# Crystals of four elements compared by effective electron mass and band gap

For this exercise we calculated the effective electron mass and band gap of 6 crystals of four elements with AM05, using VASP 6.6.1, and collected the results in the table. The crystal structures had been relaxed with HSE06 before these calculations. The mean atomic mass in the table is not a result of the calculations. It follows from the formula alone.

```
crystal      structure  mean atomic mass (u)  electron mass (mₑ)  band gap (eV)
Ba2AgSbO6         I4/m                  60.0                2.18           0.90
AlGaCu2O4         P2/c                  36.0                0.57           1.49
AlGaCu2O4         P2/m                  36.0                0.57           1.49
La3LuAl4O12      Im-3m                  44.6                0.51           3.36
LaLuAl2O6       P4/mmm                  46.4                0.49           3.20
LaLu3Al4O12      Im-3m                  48.2                0.47           3.14
```

Compare the band gap with the effective electron mass: where the first is larger, the second is usually smaller. Compare La3LuAl4O12 with LaLu3Al4O12. Although La3LuAl4O12 has the larger band gap of the two (3.36 eV against 3.14 eV), its effective electron mass of 0.51 mₑ is larger than the 0.47 mₑ of LaLu3Al4O12. The effective electron mass is largest for Ba2AgSbO6, at 2.18 mₑ, and smallest for LaLu3Al4O12, at 0.47 mₑ. The 3 crystals that contain lanthanum have a mean effective electron mass of 0.49 mₑ, the others one of 1.11 mₑ.

One should expect band gaps from AM05 to be somewhat smaller than measured band gaps.